We calculated the band gap, effective electron mass and effective hole mass of 10 crystals of two elements with r2SCAN, using GPAW 26.7.0. The table shows the results. The crystal structures had been relaxed with r2SCAN+rVV10 before these calculations.

| crystal | structure | band gap (eV) | electron mass (mₑ) | hole mass (mₑ) |
|---|---|---|---|---|
| InF | rock salt | 0.991 | 0.174 | 0.2 |
| MoCl6 | Im-3m | 1.464 | 2.422 | 3.2 |
| SnO | Cmce | 1.626 | 0.310 | 0.7 |
| MoBr6 | Im-3m | 0.814 | 1.662 | 2.4 |
| CsF | rock salt | 6.174 | 0.584 | 1.8 |
| TlF | rock salt | 2.206 | 0.274 | 0.5 |
| GeSe | Pnma | 1.034 | 0.253 | 1.2 |
| MoTe2 | P6_3/mmc | 0.880 | 0.519 | 1.4 |
| MgO | rock salt | 5.856 | 0.371 | 0.9 |
| GeO | Cmce | 2.096 | 0.394 | 1.0 |

MoCl6 has the largest effective electron mass in the table, 2.422 mₑ, and InF has the smallest, 0.174 mₑ. Crystals with a larger effective electron mass mostly have a larger effective hole mass as well. SnO and GeSe break the pattern. The effective electron mass is 0.310 mₑ for SnO and 0.253 mₑ for GeSe, yet the effective hole mass of SnO, 0.7 mₑ, is smaller than the 1.2 mₑ of GeSe. On average, the effective electron mass is 1.534 mₑ for the 3 crystals that contain molybdenum and 0.337 mₑ for the rest.